Density, formation energy and volume per atom computed for crystals of space group P-3m1

The density, formation energy and volume per atom given below for 9 crystals of space group P-3m1 come from calculations with PBE in VASP. The mean atomic mass is not a result of the calculations but follows directly from the formula.

| crystal | density (g/cm³) | formation energy (eV/atom) | mean atomic mass (u) | volume per atom (Å³) |
|---|---|---|---|---|
| GaIn2H9 | 3.264 | 0.3109 | 25.7 | 13.1 |
| Na2MnCoO4 | 4.498 | −1.4595 | 28.0 | 10.3 |
| RbAgI2 | 4.798 | −0.8887 | 111.8 | 38.7 |
| CrCuS2 | 4.921 | −0.4474 | 44.9 | 15.2 |
| LaLuAl2O6 | 6.141 | −3.1814 | 46.4 | 12.5 |
| LiIn2Cu3 | 6.280 | 0.0727 | 71.2 | 18.8 |
| W5Te8 | 10.145 | 0.3978 | 149.2 | 24.4 |
| PdRu4 | 12.064 | 0.0226 | 102.1 | 14.1 |
| CrW2 | 15.354 | 0.4427 | 139.9 | 15.1 |

As a rule, though not in every case, the crystals with a larger volume per atom are also those with a higher mean atomic mass. A counterexample is CrCuS2, whose volume per atom (15.2 Å³) is larger than that of PdRu4 (14.1 Å³) but whose mean atomic mass (44.9 u) is lower than the value for PdRu4 (102.1 u). A similar volume per atom, 15.2 Å³ for CrCuS2 and 15.1 Å³ for CrW2, does not mean a similar mean atomic mass here: the values are 44.9 u and 139.9 u. At one end of the range sits RbAgI2, whose volume per atom is 38.7 Å³, and at the other end sits Na2MnCoO4, with 10.3 Å³.